Crystals that contain rubidium: elastic constant C44, mean nearest-neighbour distance, elastic constant C13 and elastic constant C33

Below you will find 8 crystals that contain rubidium. Their elastic constant C44, mean nearest-neighbour distance, elastic constant C13 and elastic constant C33 were computed with MACE-MPA-0 in MACE.

```
crystal	C44 (GPa)	mean nearest-neighbour distance (Å)	C13 (GPa)	C33 (GPa)
RbFe2Bi2 (I4/mmm)	15.61	2.85	28.7	62.9
RbKCd2O3 (R-3m)	0.78	2.45	-0.8	23.9
RbAg3O2 (P-3m1)	0.56	2.34	4.4	7.0
RbMgScN2 (P-4m2)	0.66	2.34	8.5	65.5
RbTaCuN2 (P-4m2)	6.33	2.25	18.5	56.2
RbScHf2O6 (P4/mmm)	43.26	2.13	46.8	313.2
RbKNb2O6 (R3m)	22.97	2.09	36.4	185.9
RbHf2AlO6 (P4/mmm)	53.88	2.04	52.2	334.9
```

- The largest mean nearest-neighbour distance in the table belongs to RbFe2Bi2 (2.85 Å). The smallest mean nearest-neighbour distance belongs to RbHf2AlO6 (2.04 Å).
- Crystals with a larger mean nearest-neighbour distance tend to have a lower elastic constant C13, though not in every case.
- Compare RbFe2Bi2 with RbAg3O2: RbFe2Bi2 has a larger mean nearest-neighbour distance (2.85 Å versus 2.34 Å), and still its elastic constant C13 of 28.7 GPa is higher than the 4.4 GPa of RbAg3O2.